Results for films that contain indium: minimum direct gap and ionisation energy

Listed below are the minimum direct gap and ionisation energy of 20 films that contain indium, as calculated with PBE using GPAW 26.7.0. The crystal structures were relaxed beforehand with PBEsol.

```
crystal            crystal structure    film  minimum direct gap (eV)  ionisation energy (eV)
Ga2InAs3(110)                 Cmc2_1   4.0 Å                     2.03                     5.4
Al2In3As2P3(010)                  Cm   4.1 Å                     2.01                     5.4
In3SbAs2(11-20)                 P3m1   4.4 Å                     1.68                     4.8
In2TlP3(11-20)                  P3m1   8.4 Å                     1.08                     5.1
In3Sb2P(11-20)                  P3m1   6.7 Å                     0.57                     4.7
In2O3(0001)                     R-3c   7.3 Å                     1.69                     6.9
AlGa4InAs2P4(010)                 Cm  17.8 Å                     1.23                     5.1
AlGaInP3(010)                     Cm   7.9 Å                     1.56                     5.5
In2SbP(11-20)                    R3m   8.7 Å                     1.02                     4.7
Al2InAsP2(11-20)                P3m1   8.0 Å                     1.44                     5.4
Al2GaInP4(010)                    Cm   9.8 Å                     1.33                     5.5
GaInSbP(11-20)                  P3m1   8.4 Å                     1.05                     4.8
AlGa2In3P6(100)                   C2  18.0 Å                     1.28                     5.3
InAlN2(11-20)                   P3m1   5.0 Å                     0.73                     5.1
GaInO3(0001)                     R-3  18.8 Å                     1.81                     6.2
In2CdSe4(101)                  I-42m   5.2 Å                     1.62                     6.0
AlInCO(11-20)                   P3m1   3.4 Å                     1.12                     5.0
In2Ge2O7(110)                   C2/m  15.7 Å                     1.77                     7.2
InAs(110)                zinc blende  10.8 Å                     0.68                     4.8
AlGaIn2P4(010)                    Cm   4.0 Å                     2.13                     5.6
```

The largest minimum direct gap in the table is found for AlGaIn2P4(010), at 2.13 eV, and the smallest for In3Sb2P(11-20), at 0.57 eV. In general, a larger minimum direct gap is accompanied by a higher ionisation energy.

One deviation from the trend is found when Ga2InAs3(110) is compared with In2CdSe4(101): with a larger minimum direct gap (2.03 eV against 1.62 eV), Ga2InAs3(110) nevertheless has an ionisation energy that is lower (5.4 eV against 6.0 eV). For In3SbAs2(11-20) and In2O3(0001), nearly identical minimum direct gaps (1.68 eV vs 1.69 eV) are accompanied by distinctly different ionisation energies (4.8 eV vs 6.9 eV).